### Results for crystals that contain lanthanum: volume per atom and maximum zone-centre phonon frequency without LO shift

Each row gives volume per atom and maximum zone-centre phonon frequency without LO shift for one of 11 crystals that contain lanthanum. The values come from MACE-MPA-0 calculations in MACE.

<table>
<tr><th>crystal</th><th>volume per atom (Å³)</th><th>max. phonon at Γ, no LO shift (cm⁻¹)</th></tr>
<tr><td>LaYNb2O8 (C2)</td><td>13.6</td><td>766.61</td></tr>
<tr><td>LaYCr2O6 (R3)</td><td>12.0</td><td>687.49</td></tr>
<tr><td>La3Ti2RuO9 (P4/mmm)</td><td>12.5</td><td>678.95</td></tr>
<tr><td>LaY2AlO6 (P3m1)</td><td>13.3</td><td>644.42</td></tr>
<tr><td>RbLaGe2O6 (P4/mmm)</td><td>11.8</td><td>625.82</td></tr>
<tr><td>La2LuScO6 (Pm)</td><td>16.6</td><td>569.03</td></tr>
<tr><td>LaAgO2 (R-3m)</td><td>20.0</td><td>509.62</td></tr>
<tr><td>NaLaHf2S6 (Amm2)</td><td>24.5</td><td>409.31</td></tr>
<tr><td>LaNbS4 (I4_1/a)</td><td>24.7</td><td>375.68</td></tr>
<tr><td>La2Ga8Co (P4/mmm)</td><td>20.2</td><td>223.80</td></tr>
<tr><td>La4P2Te3 (P-6m2)</td><td>35.3</td><td>169.68</td></tr>
</table>

Crystals with a larger volume per atom mostly have a lower maximum zone-centre phonon frequency without LO shift. The tendency does not hold for LaYNb2O8 and RbLaGe2O6. Here LaYNb2O8 has the larger volume per atom, 13.6 Å³ against 11.8 Å³, but a higher maximum zone-centre phonon frequency without LO shift, 766.61 cm⁻¹ against 625.82 cm⁻¹. The calculations say nothing about whether each crystal can be made. Some of them exist only on paper.